Crystals that contain tin and their calculated volume per atom and minimum direct gap

Calculations with LDA in CP2K 2026.2 provide the volume per atom and minimum direct gap of the 10 crystals that contain tin compiled below.

<table>
<tr><th>crystal</th><th>structure</th><th>volume per atom (Å³)</th><th>minimum direct gap (eV)</th></tr>
<tr><td>Si2Sn</td><td>I-4m2</td><td>23.60</td><td>0.33</td></tr>
<tr><td>SiGe2Sn</td><td>I-42d</td><td>23.58</td><td>0.54</td></tr>
<tr><td>Si3Ge12Sn</td><td>Pm</td><td>21.99</td><td>0.18</td></tr>
<tr><td>ZnAg2SnS4</td><td>Pmn2_1</td><td>21.60</td><td>0.23</td></tr>
<tr><td>MgSnO2</td><td>I4mm</td><td>16.53</td><td>1.94</td></tr>
<tr><td>ZnSnO2</td><td>P4/nmm</td><td>14.20</td><td>1.40</td></tr>
<tr><td>SnSO4</td><td>Pnma</td><td>13.14</td><td>4.00</td></tr>
<tr><td>ZnSnO3</td><td>R-3</td><td>11.05</td><td>1.65</td></tr>
<tr><td>CdCo2SnO6</td><td>R3</td><td>10.23</td><td>0.71</td></tr>
<tr><td>SnC3O8</td><td>C2</td><td>9.09</td><td>3.15</td></tr>
</table>

The minimum direct gap of SnSO4, 4.00 eV, is the largest minimum direct gap in the set. At the other end lies Si3Ge12Sn, with 0.18 eV. A larger volume per atom generally goes with a smaller minimum direct gap in this set. MgSnO2 and CdCo2SnO6 run counter to this trend. The volume per atom is 16.53 Å³ for MgSnO2 and 10.23 Å³ for CdCo2SnO6, whereas the minimum direct gap is 1.94 eV and 0.71 eV, so that the minimum direct gap of MgSnO2 is larger despite its larger volume per atom. Averaged over the 6 crystals that contain oxygen, the minimum direct gap is 2.14 eV. For the remaining crystals, the mean is 0.32 eV.